Calculations with optB88-vdW in SIESTA 5.4.2 yield the energy above the bulk and minimum direct gap for 6 single layers. These values make up the table.

| crystal | energy above the bulk (J/m²) | minimum direct gap (eV) |
|---|---|---|
| HfBrN | 0.33 | 2.1 |
| Pt2SnS6 | 0.35 | 1.9 |
| NbS2Cl2 | 0.38 | 1.5 |
| SnO | 0.40 | 2.6 |
| SnO2 | 0.50 | 2.9 |
| BN | 0.53 | 4.6 |

Of all crystals in the table, BN has the highest energy above the bulk, at 0.53 J/m². The lowest energy above the bulk belongs to HfBrN, at 0.33 J/m². As a rule, a larger minimum direct gap goes with a higher energy above the bulk, though the rule need not hold for every pair. Compare HfBrN with NbS2Cl2. The minimum direct gap is 2.1 eV for HfBrN and 1.5 eV for NbS2Cl2. The energy above the bulk, however, is 0.33 J/m² for HfBrN and 0.38 J/m² for NbS2Cl2, so it is lower for HfBrN.